Here we list formation energy and volume per atom for 15 crystals of two elements. The calculations used PBEsol and were run in the unnamed plane-wave code.

```
crystal	structure	formation energy (eV/atom)	volume per atom (Å³)
SrO	rock salt	-2.8104	16.8
MnF2	P4_2/mnm	-2.2474	12.8
RbSe2	I4/mmm	-0.4846	32.6
Ga2Ru	Fddd	-0.4393	13.9
ThBi3	Cu3Au type	-0.3966	29.2
TiAl3	Cu3Au type	-0.3833	15.4
Na2Au	I4/mcm	-0.2177	24.6
Ta3Al	Pm-3n	-0.1092	17.1
TaAl3	P4/mmm	-0.1079	16.4
TaCr2	P6_3/mmc	-0.1069	13.5
VW2	I4/mmm	-0.0992	14.7
Au3Sb	P-6m2	0.1464	19.2
Si3Sn	Fmm2	0.1916	24.5
Re2Si	P6_3/mmc	0.2266	13.8
Hg2Ge	I4_1/amd	0.3457	22.6
```

Knowing the formation energy of a crystal here does not help predict its volume per atom. RbSe2 has the largest volume per atom in the table, 32.6 Å³. MnF2 has the smallest volume per atom, 12.8 Å³.